For 8 point defects in crystals that contain oxygen, the maximum atomic spin moment and gap between filled and empty levels given below were calculated with PBEsol+U using SIESTA. All structures are those obtained by prior relaxation with PBEsol.

| crystal | crystal structure | defect | max. spin moment of an atom (μB) | gap between filled and empty levels (eV) |
|---|---|---|---|---|
| Sr2TiO4 | Immm | Ti vacancy, −0.75% biaxial strain in the (100) plane, cell of 34 atoms | 0.6 | 0.00 |
| PbTiO3 | P4mm | 8.33% Cl | 0.6 | 0.00 |
| V2CuO6 | P-1 | O vacancy (site 3 of 3), cell of 35 atoms | 0.5 | 0.02 |
| MgZnCdO3 | Cm | Ni-doped, cell of 36 atoms | 1.7 | 0.23 |
| Ta3VO10 | Pm | 2.5% F | 0.5 | 0.41 |
| Li4Co3OF8 | Cm | Co vacancy (site 1 of 3), cell of 47 atoms | 2.9 | 0.46 |
| MnWO4 | P2/c | Mo-doped, cell of 24 atoms | 4.5 | 1.10 |
| MnH4Cl2O2 | C2/m | Cr-doped, cell of 36 atoms | 4.6 | 2.72 |

A larger maximum atomic spin moment tends to go with a larger gap between filled and empty levels. The tendency does not hold for the Ti vacancy in Sr2TiO4 and Ta3VO10 with 2.5% F: the maximum atomic spin moment of the Ti vacancy in Sr2TiO4 is larger (0.6 μB against 0.5 μB), while its gap between filled and empty levels is smaller (0.00 eV against 0.41 eV).